Ionisation energy, electron affinity, surface energy and band gap of films that contain scandium

Here we look at 9 films that contain scandium. For each one, the ionisation energy, electron affinity, surface energy and band gap were computed with PBE, using VASP, and the results are collected in the table.

| crystal | crystal structure | film | ionisation energy (eV) | electron affinity (eV) | surface energy (J/m²) | band gap (eV) |
|---|---|---|---|---|---|---|
| ScAlMgO4(11-20) | R3m | 8.2 Å | 5.64 | 2.06 | 1.2 | 3.581 |
| Sc4AlInN6(010) | Cmmm | 13.4 Å | 3.80 | 3.39 | 0.9 | 0.402 |
| YScAlInN4(010) | Cm | 3.5 Å | 4.05 | 2.51 | 1.0 | 1.538 |
| ScAlO3(001) | C2/m | 11.5 Å | 6.45 | 3.09 | 1.5 | 3.363 |
| KScBr4(010) | Cmmm | 10.6 Å | 6.81 | 4.26 | 0.0 | 2.542 |
| Sc2Se3(010) | Pnma | 5.7 Å | 5.90 | 4.57 | 0.5 | 1.334 |
| ScInS3(10-10) | P6_3/mmc | 14.4 Å | 5.58 | 4.65 | 0.4 | 0.929 |
| Sc4InN5(100) | I4/m | 10.8 Å | 3.86 | 2.70 | 1.5 | 1.160 |
| Lu2Sc3N5(010) | Immm | 6.9 Å | 3.37 | 3.15 | 1.2 | 0.224 |

A crystal with a larger band gap will, more often than not, also have a higher ionisation energy. ScAlMgO4(11-20) and KScBr4(010) run against this tendency. ScAlMgO4(11-20) has the larger band gap of the two (3.581 eV and 2.542 eV), while its ionisation energy is lower (5.64 eV and 6.81 eV). If we take only the crystals that contain nitrogen, there are 4 of them, and their mean band gap is 0.831 eV. The remaining ones come to 2.350 eV.